Calculations with VASP 6.6.1 at the r2SCAN0 level supply the gap between filled and empty levels and maximum atomic spin moment of the 7 point defects in crystals that contain oxygen assembled in the table. The crystal structures used here had previously been relaxed with PBEsol.

| crystal | crystal structure | defect | gap between filled and empty levels (eV) | max. spin moment of an atom (μB) |
|---|---|---|---|---|
| Mn2ZnO4 | I4_1/amd | Mn-on-Zn antisite, cell of 28 atoms | 3.486 | 4.54 |
| WO3 | Cmmm | Cu interstitial, +0.75% biaxial strain in the (110) plane, cell of 33 atoms | 0.000 | 0.19 |
| MgO | rock salt | As-doped, cell of 32 atoms | 0.000 | 0.36 |
| La2O3 | P-3m1 | Cu interstitial, cell of 31 atoms | 1.791 | 0.24 |
| WMoO6 | Cmm2 | 4.17% N | 2.404 | 0.60 |
| Hf2TiVO8 | Cm | 12.5% N | 3.859 | 0.00 |
| LiO | P-62m | Li interstitial, cell of 37 atoms | 0.000 | 0.19 |

No consistent connection between the gap between filled and empty levels and the maximum atomic spin moment emerges from these data.